The table lists 14 crystals of space group P4/mmm. For each, the mean nearest-neighbour distance and density come from LDA calculations run in Quantum ESPRESSO 7.5. These results say nothing about whether every crystal here can be made, and some exist only on paper.

| crystal | mean nearest-neighbour distance (Å) | density (g/cm³) |
|---|---|---|
| Cs2LiSbCl6 | 2.722 | 3.66 |
| BaCdF4 | 2.398 | 5.87 |
| Y6GaPbB2 | 2.642 | 5.88 |
| Mg2GePBr3 | 2.671 | 4.18 |
| La2PSe | 2.974 | 6.10 |
| AlCu2Mo3 | 2.611 | 9.06 |
| CaMgF4 | 2.178 | 3.50 |
| SnPbTe2 | 3.148 | 7.72 |
| Al2Ir | 2.526 | 8.27 |
| Al4CuIr | 2.486 | 6.35 |
| AlTlF4 | 1.962 | 6.39 |
| NbCu2Ir | 2.608 | 12.82 |
| CuIr | 2.595 | 16.89 |
| GaInAs2 | 2.723 | 6.86 |

I see no clear link between the density and the mean nearest-neighbour distance here. Al4CuIr and AlTlF4 show that a similar density need not mean a similar mean nearest-neighbour distance: 6.35 g/cm³ and 6.39 g/cm³, but 2.486 Å and 1.962 Å.